Using SevenNet 0.13.0 with SevenNet-l3i5, we obtained the distance to the site's neighbours and change in volume per atom of 10 point defects in crystals that contain hafnium, listed in the table below.

```
crystal	crystal structure	defect	mean distance to neighbours (Å)	change in volume (%)
HfTi2NbN4	P3m1	Bi-doped, cell of 32 atoms	2.4092	4.33
SrHfO3	Imma	8.33% F	2.2543	1.64
Hf2Ti3N5	R-3m	11.1% Zr	2.2399	1.63
HfNi2Si2	I4/mmm	25% Cu	2.3116	1.12
Hf3Nb2Al3	P6_3/mcm	12.5% Sc	2.8133	0.74
HfNbCN	R3m	O-doped, cell of 28 atoms	2.3822	0.71
HfCoPt6	P4/mmm	Ga-doped, cell of 32 atoms	2.7991	0.49
HfO2	P2_12_12	6.25% N	2.1289	0.35
Zr2Hf3C5	R-3m	16.7% Sc	2.3704	-0.13
Zr3HfC4	P4/mmm	W-doped, cell of 32 atoms	2.2589	-1.41
```

Knowing the distance to the site's neighbours of a crystal here says little about its change in volume per atom. A similar distance to the site's neighbours does not guarantee a similar change in volume per atom. SrHfO3 with 8.33% F and W-doped Zr3HfC4 have distances to the site's neighbours of 2.2543 Å and 2.2589 Å but changes in volume per atom of 1.64 % and -1.41 %.